**The mean nearest-neighbour distance and Fermi velocity of crystals that contain zinc**

Here we collect calculated values of the mean nearest-neighbour distance and Fermi velocity for 9 crystals that contain zinc. Every value comes from r2SCAN+rVV10 calculations run in the unnamed plane-wave code.

| crystal | mean nearest-neighbour distance (Å) | mean Fermi velocity (×10⁵ m/s) |
|---|---|---|
| ZnCuO2 (P4mm) | 1.94 | 5.7 |
| ZnCuO2 (P-4m2) | 1.95 | 2.3 |
| ZnSiP2 (P3m1) | 2.25 | 3.4 |
| ZnNiCu2 (P4/mmm) | 2.50 | 7.0 |
| ZnNiSb (half-Heusler) | 2.54 | 9.0 |
| ZnGeSe2 (P4mm) | 2.54 | 5.6 |
| ZnSiSb2 (R3m) | 2.57 | 5.0 |
| ZnPdRuPb (P4mm) | 2.71 | 5.2 |
| ThZn2 (P6/mmm) | 2.79 | 3.6 |

Sorting the crystals by Fermi velocity does not bring any clear order to the mean nearest-neighbour distance.